This table brings together 6 crystals that contain sulfur and reports their band gaps, which we compute with PBE in VASP 6.6.1. The mean atomic mass in the table follows from the formula and not from the calculations.

| crystal | band gap (eV) | mean atomic mass (u) |
|---|---|---|
| Ga2SeS3 (P4/mmm) | 0.00 | 52.4 |
| GaS5 (P4mm) | 0.00 | 38.3 |
| Be4S (Pm-3m) | 0.00 | 13.6 |
| ZrHf2S6 (R-3) | 1.21 | 71.2 |
| Zn4Se3S (P3m1) | 1.23 | 66.3 |
| Sr2SO (R-3m) | 2.45 | 55.8 |

The band gap and the mean atomic mass mostly rise together in this table. One exception involves Sr2SO and ZrHf2S6. Although Sr2SO has the larger band gap, with 2.45 eV against 1.21 eV, its mean atomic mass of 55.8 u is lower than that of ZrHf2S6, 71.2 u.

PBE usually gives band gaps that are smaller than the measured values.